With PBEsol in the unnamed plane-wave code, the band gap, mean nearest-neighbour distance and density were calculated for 10 crystals of space group P2_1/c that contain germanium, and the table collects the results.

```
crystal   band gap (eV)  mean nearest-neighbour distance (Å)  density (g/cm³)
SiGeO4             2.25                               1.8146             5.69
GeTe2O6            3.69                               1.8952             5.29
Rh2SiGe            0.00                               2.4099             8.93
Ca4GeN4            1.47                               2.1086             3.53
GeO2               3.08                               1.7456             4.08
NiPtGe2            0.00                               2.3864            11.32
SrTiGeO5           2.93                               1.8602             4.71
GeSnO4             0.96                               1.9202             7.15
CoPdGe2            0.00                               2.3649             9.11
PdIrGe2            0.00                               2.4642            11.84
```

As a tendency, crystals whose band gap is larger have a smaller mean nearest-neighbour distance. An exception is GeTe2O6: its band gap is larger than that of SiGeO4 (3.69 eV against 2.25 eV), yet its mean nearest-neighbour distance is larger (1.8952 Å against 1.8146 Å). Averaged over the 5 crystals that contain oxygen, the band gap is 2.58 eV, against 0.29 eV for the rest.